Minimum direct gaps of crystals that contain aluminium

Here we have 12 crystals that contain aluminium, and the table gives their minimum direct gaps as we calculate them with PBE in Elk. Before these calculations, we relax the crystal structures with a different method, PBEsol. One column is not a calculated result: the mean atomic mass, which we read off the formula.

```
crystal    structure  minimum direct gap (eV)  mean atomic mass (u)
AlIn2P3        I-4m2                     1.35                 58.26
NaAlH4        I4_1/a                     4.74                  9.00
AlInAs2        P-4m2                     0.71                 72.91
GaAlP2          P3m1                     1.64                 39.66
GaAlN2          P3m1                     2.90                 31.18
AlInO3          R-3c                     2.18                 37.96
ScAl2InN4         Pm                     2.27                 33.72
InAlN2          P3m1                     1.00                 42.45
Al3InP4        P-4m2                     1.59                 39.96
AlN         P6_3/mmc                     3.43                 20.49
AlAgO2      P6_3/mmc                     2.70                 41.71
GaAlAs2         P3m1                     0.77                 61.64
```

Mean atomic mass and minimum direct gap tend to pull in opposite directions here: a higher mean atomic mass usually comes with a smaller minimum direct gap. Compare AlAgO2 with GaAlP2. With 41.71 u against 39.66 u, AlAgO2 has the higher mean atomic mass, yet its minimum direct gap of 2.70 eV comes out larger than the 1.64 eV we find for GaAlP2. Averaging the minimum direct gap over the 6 crystals that contain indium gives 1.52 eV. Over the remaining crystals it gives 2.70 eV.